The table below gathers 13 crystals that contain oxygen and gives their mean nearest-neighbour distance and band gap, all calculated with SG4 in VASP.

```
crystal              structure  mean nearest-neighbour distance (Å)  band gap (eV)
AlIn3O4                   Amm2                                2.012            1.2
CaCu2O3                   Pmmn                                1.927            0.0
BaSnO3        cubic perovskite                                2.233            0.9
MgAlGaO4                  Imma                                1.939            3.9
TiSnO4                   I-4m2                                1.985            2.4
AlO                     I4/mmm                                1.921            2.6
SiO2                    P6_222                                1.615            5.7
SrBiAsO6                  P312                                1.968            1.7
CdCu2SiO4               Pmn2_1                                1.797            0.0
SrSnO3        cubic perovskite                                2.201            1.3
SrSiO3        cubic perovskite                                1.979            2.9
CdCu4HgSi2O8                Pm                                1.803            0.0
Ba2ZrTiO6                Fm-3m                                2.170            2.4
```

In this set of crystals, the mean nearest-neighbour distance does not appear to depend in any clear way on the band gap. SiO2 has the smallest mean nearest-neighbour distance in the table (1.615 Å), and BaSnO3 the largest (2.233 Å).